Below are minimum optical phonon frequency and maximum zone-centre phonon frequency without LO shift of 8 crystals of space group I-4, calculated with PBEsol using the unnamed plane-wave code.

| crystal | min. optical phonon at Γ (cm⁻¹) | max. phonon at Γ, no LO shift (cm⁻¹) |
|---|---|---|
| Zr2TiGeO8 | 150 | 765 |
| Al5AsP4 | 134 | 430 |
| Ga5AsP4 | 103 | 382 |
| In5AsP4 | 67 | 333 |
| AlGaCdSe4 | 63 | 366 |
| K2GaInS4 | 56 | 357 |
| CsAs4F13 | 38 | 657 |
| SiSnPb2P4 | 31 | 467 |

The maximum zone-centre phonon frequency without LO shift and the minimum optical phonon frequency of these crystals vary independently, as far as the table shows. Maximum zone-centre phonon frequency without LO shift ranges from 333 cm⁻¹ for In5AsP4 up to 765 cm⁻¹ for Zr2TiGeO8. Along the series Al5AsP4 430 cm⁻¹, Ga5AsP4 382 cm⁻¹, In5AsP4 333 cm⁻¹, where one element moves down its group, the maximum zone-centre phonon frequency without LO shift falls at each step. The 3 crystals that contain gallium have a mean maximum zone-centre phonon frequency without LO shift of 368 cm⁻¹, the others one of 530 cm⁻¹.